## Results for crystals of space group Cmmm that contain sulfur: maximum zone-centre phonon frequency without LO shift, band gap, formation energy and mean nearest-neighbour distance

In this table you will find 9 crystals of space group Cmmm that contain sulfur. I computed their maximum zone-centre phonon frequency without LO shift, band gap, formation energy and mean nearest-neighbour distance with PBEsol, running VASP.

```
crystal     max. phonon at Γ, no LO shift (cm⁻¹)  band gap (eV)  formation energy (eV/atom)  mean nearest-neighbour distance (Å)
Mg7ZnS8                                      356            1.8                      -1.366                                 2.56
Mg5ZnS6                                      311            1.3                      -1.327                                 2.56
Mg3ZnS4                                      350            1.2                      -1.242                                 2.56
Mg3PbSe2S2                                   289            1.1                      -1.073                                 2.68
SnPb7Se4S4                                   214            0.0                      -0.519                                 2.97
SnPb3S4                                      241            0.0                      -0.525                                 2.91
TiTaS4                                       427            0.0                      -1.104                                 2.38
AlWS4                                        436            0.0                      -0.598                                 2.35
ZrSnS4                                       383            0.0                      -0.871                                 2.51
```

If I compare two crystals from the table, the one with the larger mean nearest-neighbour distance more often than not has the lower maximum zone-centre phonon frequency without LO shift. If I average the maximum zone-centre phonon frequency without LO shift over the 3 crystals that contain lead, I get 248 cm⁻¹. For the rest the mean is 377 cm⁻¹.

Calculations with PBEsol usually underestimate band gaps compared with measurement.